We calculated the volume per atom, density of states near the Fermi level, density and formation energy of 8 crystals of space group P6/mmm. The method was TM, and the program was VASP 6.6.1.

```
crystal	volume per atom (Å³)	DOS within 0.2 eV of the Fermi level (states/eV per atom)	density (g/cm³)	formation energy (eV/atom)
ScAl2	18.0	0.380	3.0	-0.46
HfBe2	12.8	0.520	8.5	-0.19
Ta4Al3	16.4	0.800	11.6	-0.22
Nb4Al3	16.6	0.937	6.5	-0.30
ScB2	9.9	0.301	3.7	-0.88
ScGa2	17.1	0.367	6.0	-0.65
Al3Mo4	14.8	0.588	7.5	-0.14
Ti4Al3	16.0	0.562	4.0	-0.38
```

Knowing the volume per atom of a crystal in this table does not help predict its density. The relation used here is simple. Density equals the mean atomic mass in u divided by the volume per atom in Å³, times 1.6605 for a result in g/cm³. The volume per atom of ScAl2 is the largest in this set, at 18.0 Å³. At the other end, ScB2 has a volume per atom of 9.9 Å³.